Below are the band gap and net spin moment per atom for 14 single layers, calculated with r2SCAN+rVV10 as implemented in VASP 6.6.1. The crystal structures were relaxed beforehand with rev-vdW-DF2.

| crystal | band gap (eV) | net moment per atom (μB) |
|---|---|---|
| FeBr2 | 0.0 | 1.333 |
| FeTe | 0.0 | 1.228 |
| Cr2TeSe2 | 0.2 | 1.200 |
| MnCdCl4 | 3.2 | 0.833 |
| CrPCl | 1.2 | 0.667 |
| VClO | 0.2 | 0.667 |
| Ni2BrCl3 | 2.0 | 0.667 |
| CrSiTe3 | 0.8 | 0.600 |
| CoH2O2 | 0.0 | 0.600 |
| HfCrTe2S2 | 0.0 | 0.437 |
| NiH2O2 | 1.8 | 0.400 |
| Ag2ReCl6 | 1.4 | 0.333 |
| VS2 | 0.5 | 0.333 |
| MoSn2S6 | 0.0 | 0.195 |

Sorting by band gap tells little about the net spin moment per atom here, as the two do not appear to be related. The net spin moment per atom is largest for FeBr2, at 1.333 μB, and smallest for MoSn2S6, at 0.195 μB.